The data set covers 13 point defects in crystals that contain oxygen. Their distance to the site's neighbours and change in volume per atom are computed values, from r2SCAN calculations run in the unnamed plane-wave code.

| crystal | crystal structure | defect | mean distance to neighbours (Å) | change in volume (%) |
|---|---|---|---|---|
| Ba2CuO3 | Immm | 6.67% N | 1.8879 | 0.651 |
| Cu2O | Pn-3m | Re-doped, cell of 24 atoms | 1.8931 | 0.896 |
| RuO2 | rutile | 25% Co | 1.9051 | −4.324 |
| Li2TaNbO6 | R3 | Ti-doped, cell of 40 atoms | 1.9753 | −0.468 |
| CdSbO3 | R3 | Al-doped, cell of 40 atoms | 2.0405 | −2.284 |
| TiO2 | P4_2/mnm | Sn-doped, cell of 24 atoms | 2.0446 | 2.074 |
| SrSnO3 | Pnma | Zr-doped, cell of 40 atoms | 2.0820 | 0.637 |
| GdBi2ClO4 | P4/mmm | 12.5% Sn, −3% biaxial strain in the (001) plane | 2.0848 | −0.572 |
| CaCuO2 | P4/mmm | S-doped, cell of 32 atoms | 2.0905 | 4.588 |
| IrO2 | P4_2/mnm | Lu-doped, cell of 24 atoms | 2.1179 | 3.596 |
| SrCaO4 | C2 | Yb-doped, cell of 54 atoms | 2.3925 | 0.085 |
| BaTiO3 | R3m | Sr-doped, cell of 35 atoms | 2.8052 | −1.213 |
| Ca3GeO | Pm-3m | As-doped, cell of 40 atoms | 3.3519 | −0.395 |

Within this table, change in volume per atom and distance to the site's neighbours show no clear relationship. Across the set, change in volume per atom ranges from −4.324 % for RuO2 with 25% Co to 4.588 % for S-doped CaCuO2. Of the crystals in the table, 3 contain copper. Their mean change in volume per atom is 2.045 %, whereas the others average −0.286 %.